## Results: electron affinity, ionisation energy and band gap for films with (111) faces that contain tin

I ran PBEsol calculations in VASP for 6 films with (111) faces that contain tin and collected their electron affinity, ionisation energy and band gap in the table below.

```
crystal        crystal structure             film  electron affinity (eV)  ionisation energy (eV)  band gap (eV)
Cs2SnI6(111)               Fm-3m            6.7 Å                   5.127                    5.69            0.6
Cs2SnBr6(111)              Fm-3m           12.5 Å                   4.730                    6.26            1.5
Sn(111)                  diamond  7.6 Å, H-capped                   4.384                    4.67            0.3
Cs2SnCl6(111)              Fm-3m            6.0 Å                   3.883                    6.84            3.0
Mg2Sn(111)          antifluorite           11.7 Å                   3.231                    3.43            0.2
SnF2(111)               fluorite            6.7 Å                   1.706                    5.51            3.8
```

As a rule in this table, a higher ionisation energy goes together with a larger band gap. I note Cs2SnBr6(111) against SnF2(111) as an exception: the ionisation energy is 6.26 eV vs. 5.51 eV, so the ionisation energy of Cs2SnBr6(111) is higher, while its band gap, 1.5 eV, is smaller than the 3.8 eV I get for SnF2(111). Taking only the 3 crystals that contain caesium, I get a mean ionisation energy of 6.26 eV, against 4.54 eV for all other entries.